**Crystals of space group R3m that contain sulfur and their shear modulus, longitudinal speed of sound, Debye temperature and minimum optical phonon frequency**

This section treats 7 crystals of space group R3m that contain sulfur. The table gives their shear modulus, longitudinal speed of sound, Debye temperature and minimum optical phonon frequency, each computed with MACE-MPA-0 in MACE.

```
crystal     shear modulus (GPa)  longitudinal speed of sound (km/s)  elastic Debye temperature (K)  min. optical phonon at Γ (cm⁻¹)
Cd4HgS5                      14                                 3.7                          189.7                            22.67
Zn3Hg2Se4S                   19                                 3.5                          200.2                            20.78
YTlSeS                       22                                 3.3                          207.6                            42.17
Zn2Hg2SeS3                   20                                 3.7                          210.6                            24.61
Mg2Pb3SeS4                   26                                 3.8                          240.6                            29.68
Zn4CdTeS4                    22                                 4.3                          257.0                            30.55
Zn5TeSeS3                    24                                 4.4                          270.2                            32.62
```

The table shows a general tendency for the minimum optical phonon frequency to rise as the shear modulus rises. One exception concerns Mg2Pb3SeS4 and YTlSeS: Mg2Pb3SeS4 has the higher shear modulus, 26 GPa compared with 22 GPa, but its minimum optical phonon frequency, 29.68 cm⁻¹, is lower than the 42.17 cm⁻¹ of YTlSeS.